This brief covers 21 crystals of two elements. For each, it gives Grüneisen parameter and density of states near the Fermi level. The values come from PBEsol calculations run in VASP 6.6.1.

| crystal | structure | Grüneisen parameter at 300 K | DOS within 0.2 eV of the Fermi level (states/eV per atom) |
|---|---|---|---|
| Ta3Nb | Fm-3m | 1.74 | 1.4 |
| AgMo3 | Cu3Au type | 2.16 | 0.6 |
| SiPb2 | fluorite | 1.36 | 0.4 |
| HfAu | P4/nmm | 1.94 | 0.5 |
| LuAl2 | cubic Laves | 1.52 | 0.6 |
| LiHg | CsCl type | 1.93 | 0.3 |
| LuAu | CsCl type | 2.07 | 0.5 |
| Ge2C | I4_1/amd | 0.65 | 0.2 |
| MgCu2 | cubic Laves | 1.71 | 0.4 |
| GaAs | NiAs type | 2.19 | 0.4 |
| MgTl | CsCl type | 1.96 | 0.4 |
| Al3Cu | Cmmm | 2.31 | 0.3 |
| Mg2Ge | P4/nmm | 1.81 | 0.3 |
| NbSb2 | C2/m | 1.39 | 0.2 |
| TaSb2 | C2/m | 1.40 | 0.1 |
| NaZn2 | cubic Laves | 1.80 | 0.3 |
| ZrMo2 | cubic Laves | 1.38 | 0.6 |
| NbGa3 | I4/mmm | 1.81 | 0.2 |
| LaCu | Pnma | 1.29 | 0.7 |
| TaW | CsCl type | 1.73 | 0.7 |
| Ta2Be | I4/mcm | 1.54 | 0.7 |

Al3Cu has the largest Grüneisen parameter in the table: 2.31. Ge2C has the smallest: 0.65. No clear trend links the density of states near the Fermi level to the Grüneisen parameter here.